Calculated density of states near the Fermi level and formation energy for 10 crystals of space group C2/m are given in the table. The calculations used PBE as implemented in CP2K. Note that the mean atomic mass column comes from the chemical formula, not from the calculations.

```
crystal      DOS within 0.2 eV of the Fermi level (states/eV per atom)  formation energy (eV/atom)  mean atomic mass (u)
LaYRu4P4                                                         0.409                      -0.999                  75.6
NbW2Mo2                                                          0.459                      -0.053                 130.5
LaYRu4Sb4                                                        0.499                      -0.327                 111.9
Al3Ir                                                            0.310                      -0.456                  68.3
Al3Ga2                                                           0.400                       0.042                  44.1
Sr2ZrCN4                                                         0.428                       0.314                  41.8
LaYRu4As4                                                        0.449                      -0.688                  93.2
MgZn2Cd2Te5                                                      0.415                      -0.396                 101.8
Al5Ir                                                            0.332                      -0.306                  54.5
GaAuTe2                                                          0.533                      -0.115                 130.5
```

The density of states near the Fermi level and the mean atomic mass broadly rise together. Crystals with a higher density of states near the Fermi level mostly also have a higher mean atomic mass. Compare Sr2ZrCN4 with Al3Ir. The density of states near the Fermi level is 0.428 states/eV per atom for Sr2ZrCN4 and 0.310 states/eV per atom for Al3Ir, so it is higher for Sr2ZrCN4, yet the mean atomic mass of Sr2ZrCN4, 41.8 u, is lower than the 68.3 u of Al3Ir. The density of states near the Fermi level rises at every step of the series LaYRu4P4 0.409 states/eV per atom, LaYRu4As4 0.449 states/eV per atom, LaYRu4Sb4 0.499 states/eV per atom, in which one element descends its group. The highest density of states near the Fermi level in the table belongs to GaAuTe2 (0.533 states/eV per atom), and the lowest to Al3Ir (0.310 states/eV per atom). A mean density of states near the Fermi level of 0.347 states/eV per atom is found for the 3 crystals that contain aluminium, compared with 0.456 states/eV per atom for the remainder.